The maximum zone-centre phonon frequency without LO shift, density and shear modulus shown in the table for 6 crystals of space group C2/c are not measured but computed, using PBE as implemented in VASP 6.6.1. Unlike the other columns, the mean atomic mass is not computed from the calculations. It is fixed by the formula alone.

| crystal | max. phonon at Γ, no LO shift (cm⁻¹) | density (g/cm³) | shear modulus (GPa) | mean atomic mass (u) |
|---|---|---|---|---|
| Hg2As3I | 247 | 7.31 | 15.05 | 125 |
| PtP2 | 468 | 8.31 | 74.06 | 86 |
| BaS2 | 451 | 3.73 | 13.88 | 67 |
| Li2PbO2 | 744 | 5.58 | 11.11 | 51 |
| KMnS2 | 455 | 2.64 | 11.41 | 40 |
| SrC2 | 1867 | 3.15 | 12.08 | 37 |

A general trend links the two properties, in that a higher mean atomic mass usually comes with a lower maximum zone-centre phonon frequency without LO shift. PtP2 and BaS2 run against this tendency. PtP2 has the higher mean atomic mass (86 u against 67 u), while its maximum zone-centre phonon frequency without LO shift of 468 cm⁻¹ is higher than the 451 cm⁻¹ of BaS2.